### Table of band gaps for crystals that contain phosphorus

This file holds band gaps for 12 crystals that contain phosphorus. The values come from HSE06@PBE calculations run in GPAW. Before these calculations, all structures had been relaxed with PBEsol. The column for mean atomic mass is taken from the formula. No calculation was needed for it.

\begin{tabular}{lrr}
\hline
crystal & mean atomic mass (u) & band gap (eV) \\
\hline
Al3PN2 (Cmc2\_1) & 23.3 & 3.4 \\
Ga2B2PN3 (Amm2) & 29.3 & 1.5 \\
K4BeP2 (R-3m) & 32.5 & 1.9 \\
Ca6SbPN2 (P4/mmm) & 42.1 & 1.6 \\
Al3In2AsP4 (Imm2) & 50.9 & 2.2 \\
Ga2AsP (F-43m) & 61.3 & 1.8 \\
Sr3PN (Pm-3m) & 61.6 & 1.5 \\
Ga3As2P (Cc) & 65.0 & 1.8 \\
Ag6AsPS6 (R3) & 67.5 & 1.8 \\
GaIn4AsP4 (Cm) & 72.8 & 1.2 \\
Ga2In2As3P (Fmm2) & 78.1 & 0.8 \\
In2AsP (I-42d) & 83.9 & 0.8 \\
\hline
\end{tabular}

As a rule of thumb, a larger band gap comes with a lower mean atomic mass in this table. Some crystals do not follow it. Compare Ga2AsP and Ga2B2PN3. Ga2AsP has the larger band gap, 1.8 eV against 1.5 eV. But its mean atomic mass is higher, 61.3 u against 29.3 u. 4 crystals in the table contain indium. Their mean band gap is 1.2 eV, against 1.9 eV for the rest.